## Table of films that contain palladium with their work function and density of states near the Fermi level

The table lists the work function and density of states near the Fermi level of 7 films that contain palladium, calculated with r2SCAN+rVV10 in the unnamed code.

| crystal | crystal structure | film | work function (eV) | DOS within 0.2 eV of the Fermi level (states/eV per atom) |
|---|---|---|---|---|
| NiPdSi2(100) | Pmn2_1 | 5.1 Å | 4.61 | 0.35 |
| PdRu3(111) | Cu3Au type | 17.5 Å | 5.13 | 1.18 |
| Ni2PdIrSi4(010) | – | 12 Å, Pd at the surface | 4.33 | 0.35 |
| GaNiPdAs(010) | Pmn2_1 | 11.3 Å | 4.92 | 0.45 |
| NiPdSiGe(010) | P2_1/m | 6.9 Å | 4.72 | 0.44 |
| Cu4Pd(010) | I4/m | 7.3 Å | 4.66 | 0.31 |
| AuPdSn8(010) | C222 | 11.5 Å | 4.19 | 0.41 |

Of all entries, PdRu3(111) has the largest work function, at 5.13 eV, and AuPdSn8(010) the smallest work function, at 4.19 eV. As a rule, the work function is larger where the density of states near the Fermi level is higher. The tendency does not hold for AuPdSn8(010) and Cu4Pd(010). Although AuPdSn8(010) has a higher density of states near the Fermi level (0.41 states/eV per atom against 0.31 states/eV per atom), its work function is smaller than that of Cu4Pd(010) (4.19 eV against 4.66 eV).